### Table of shear modulus, mean nearest-neighbour distance and bulk modulus for crystals of space group P2/m

Calculated shear modulus, mean nearest-neighbour distance and bulk modulus for 11 crystals of space group P2/m. Method: MACE-MPA-0. Code: MACE. Mean atomic mass was taken from the chemical formula. No calculation involved.

```
crystal     shear modulus (GPa)  mean nearest-neighbour distance (Å)  mean atomic mass (u)  bulk modulus (GPa)
ScAlIn2N4                 106.4                                2.205                  44.7               190.8
MnFe3                      81.0                                2.439                  55.6               117.1
SrCaAl4Si4                 31.3                                2.631                  34.8                60.6
Co8PdRu                   101.8                                2.475                  67.9               195.0
Fe3CoNi8                  101.2                                2.499                  58.0               205.8
ZrNb2Re                    64.0                                2.759                 115.8               206.6
In2NiCu                    38.9                                2.642                  88.0                83.1
MnFeNi3Pd3                 75.1                                2.600                  75.8               167.1
AlCdS2Cl                   20.0                                2.468                  47.8                40.1
Cd4SiGeO8                  53.5                                2.006                  48.5               153.6
NaLaZrTiO6                 91.0                                2.106                  39.7               159.7
```

Largest value of bulk modulus is for ZrNb2Re (206.6 GPa). Smallest is for AlCdS2Cl (40.1 GPa). Sorting by bulk modulus roughly sorts by shear modulus too. A higher bulk modulus mostly goes with a higher shear modulus. Compare ZrNb2Re and ScAlIn2N4. ZrNb2Re has the higher bulk modulus, 206.6 GPa against 190.8 GPa. But its shear modulus is lower, 64.0 GPa against 106.4 GPa. Average bulk modulus: 97.2 GPa over the 3 crystals that contain aluminium, 161.0 GPa over all others.